## Table of densities of states near the Fermi level for crystals that contain tellurium

Scope: 12 crystals that contain tellurium. Quantities: densities of states near the Fermi level. Method: SCAN, run in VASP. Before these calculations, all structures had been relaxed with r2SCAN. The mean atomic mass is not a calculated result. It follows from the chemical formula.

<table>
<tr><th>crystal</th><th>DOS within 0.2 eV of the Fermi level (states/eV per atom)</th><th>mean atomic mass (u)</th></tr>
<tr><td>Mg3Ag2P2Te (P4/mmm)</td><td>0.406</td><td>60</td></tr>
<tr><td>Ga2GeTe2Se2 (I-4m2)</td><td>0.371</td><td>89</td></tr>
<tr><td>BiP3Te4Se2 (Imm2)</td><td>0.467</td><td>97</td></tr>
<tr><td>In2PTe (Imma)</td><td>0.222</td><td>97</td></tr>
<tr><td>In3Te2S (I4/mmm)</td><td>0.422</td><td>105</td></tr>
<tr><td>BiAs3Te4Se2 (Imm2)</td><td>0.495</td><td>110</td></tr>
<tr><td>ZnPtTeSe (P4/mmm)</td><td>0.297</td><td>117</td></tr>
<tr><td>PtGeTeSe (P4/mmm)</td><td>0.358</td><td>119</td></tr>
<tr><td>Hg3SnTe2S2 (P4/mmm)</td><td>0.381</td><td>130</td></tr>
<tr><td>HgZnTe2 (R-3m)</td><td>0.585</td><td>130</td></tr>
<tr><td>HgPbTeS (Pmm2)</td><td>0.054</td><td>142</td></tr>
<tr><td>PtPbTeSe (P4/mmm)</td><td>0.402</td><td>152</td></tr>
</table>

No clear relation between the density of states near the Fermi level and the mean atomic mass is apparent in these data. The extremes of density of states near the Fermi level are 0.585 states/eV per atom for HgZnTe2 and 0.054 states/eV per atom for HgPbTeS.

Whether all listed crystals can be made is not established by these calculations. Some are known only on paper.